## Elastic constant C11, effective electron mass and shear modulus of crystals of space group R3m that contain sulfur

What the table holds is the elastic constant C11, effective electron mass and shear modulus of 7 crystals of space group R3m that contain sulfur, and every value comes from a PBE calculation run in GPAW.

| crystal | C11 (GPa) | electron mass (mₑ) | shear modulus (GPa) |
|---|---|---|---|
| Cu3AgSO | 60.5 | 0.701 | 8.56 |
| NaScTeS | 88.5 | 0.680 | 25.66 |
| Al2CS | 217.5 | 0.332 | 58.27 |
| Ga2CS | 203.7 | 0.317 | 50.13 |
| Na2Li2SeS | 44.5 | 0.295 | 11.51 |
| LiAlS2 | 88.7 | 0.272 | 19.06 |
| MgCdS2 | 85.1 | 0.194 | 18.67 |

Most of the time, the crystal with the higher elastic constant C11 is also the one with the higher shear modulus. Take Cu3AgSO and Na2Li2SeS, though. The elastic constant C11 of Cu3AgSO is higher, 60.5 GPa to 44.5 GPa, but its shear modulus, at 8.56 GPa, is lower than the 11.51 GPa of Na2Li2SeS. Some of these crystals exist only on paper, and calculations of this kind cannot tell whether all of them can be made.